## Crystals of space group I-4m2 that contain tellurium and their density and lattice parameter a

Calculated values of density and lattice parameter a are reported here for 10 crystals of space group I-4m2 that contain tellurium. They were obtained with VASP at the AM05 level. The mean atomic mass is fixed by the chemical formula and is therefore not a result of the calculations.

```json
[
  {"crystal": "Sc2GeTe2Se2", "mean atomic mass (u)": 82.2, "density (g/cm³)": 5.31, "a (Å)": 5.61},
  {"crystal": "GeSb2Te2Se2", "mean atomic mass (u)": 104.2, "density (g/cm³)": 6.03, "a (Å)": 5.83},
  {"crystal": "GeSb2Te4", "mean atomic mass (u)": 118.1, "density (g/cm³)": 6.34, "a (Å)": 6.03},
  {"crystal": "GeBiSbTe4", "mean atomic mass (u)": 130.5, "density (g/cm³)": 6.85, "a (Å)": 6.09},
  {"crystal": "InGeBiTe4", "mean atomic mass (u)": 129.5, "density (g/cm³)": 6.91, "a (Å)": 6.08},
  {"crystal": "GeBiAsTe4", "mean atomic mass (u)": 123.8, "density (g/cm³)": 6.93, "a (Å)": 5.97},
  {"crystal": "GeBi2Te2Se2", "mean atomic mass (u)": 129.1, "density (g/cm³)": 7.05, "a (Å)": 5.96},
  {"crystal": "SnBi2Te4", "mean atomic mass (u)": 149.6, "density (g/cm³)": 7.20, "a (Å)": 6.24},
  {"crystal": "GeBi2Te4", "mean atomic mass (u)": 143.0, "density (g/cm³)": 7.27, "a (Å)": 6.15},
  {"crystal": "PbBi2Te4", "mean atomic mass (u)": 162.2, "density (g/cm³)": 7.58, "a (Å)": 6.29}
]
```

The values of lattice parameter a span the interval between 5.61 Å, for Sc2GeTe2Se2, and 6.29 Å, for PbBi2Te4. There is a broad tendency for the mean atomic mass to increase with the lattice parameter a: entries with a larger lattice parameter a mostly show a higher mean atomic mass. GeSb2Te4 and GeBi2Te2Se2 depart from this trend: GeSb2Te4 has the larger lattice parameter a (6.03 Å against 5.96 Å), yet its mean atomic mass is lower (118.1 u against 129.1 u). These results do not establish that every crystal considered can be produced, and a number of them remain purely hypothetical.